Here are 10 crystals of two elements with their maximum zone-centre phonon frequency without LO shift, density and minimum optical phonon frequency, all calculated with LDA in Quantum ESPRESSO 7.5.

```
crystal   structure  max. phonon at Γ, no LO shift (cm⁻¹)  density (g/cm³)  min. optical phonon at Γ (cm⁻¹)
ZrB2         P6/mmm                                 797.9             6.31                           467.51
ZrIr3    Cu3Au type                                 215.5            18.55                           144.69
MoSe2      P6_3/mmc                                 357.5             7.27                            29.16
Fe2Ni        I4/mmm                                 317.1             9.03                           173.04
In2O3          R-3c                                 597.2             7.50                           125.87
BAs           P-6m2                                 852.8             4.02                            27.98
SnO2         rutile                                 754.8             7.02                           100.10
CaPb3    Cu3Au type                                 158.0             9.98                            46.29
In2O          Pn-3m                                 333.9             6.71                           −96.08
WO3       ReO3 type                                 604.9             7.09                          −240.40
```

On the whole, the density falls as the maximum zone-centre phonon frequency without LO shift rises: where the maximum zone-centre phonon frequency without LO shift is higher, the density tends to be lower. Against this tendency, In2O3 has a higher maximum zone-centre phonon frequency without LO shift than In2O (597.2 cm⁻¹ against 333.9 cm⁻¹) and yet a higher density (7.50 g/cm³ against 6.71 g/cm³). BAs has the lowest density, 4.02 g/cm³, and ZrIr3 the highest, 18.55 g/cm³. Keep in mind that LDA tends to give slightly smaller volumes than measurements do, and therefore slightly high densities. Some frequencies in the table carry a minus sign. These are imaginary frequencies, and they show that the structure is not stable in this form.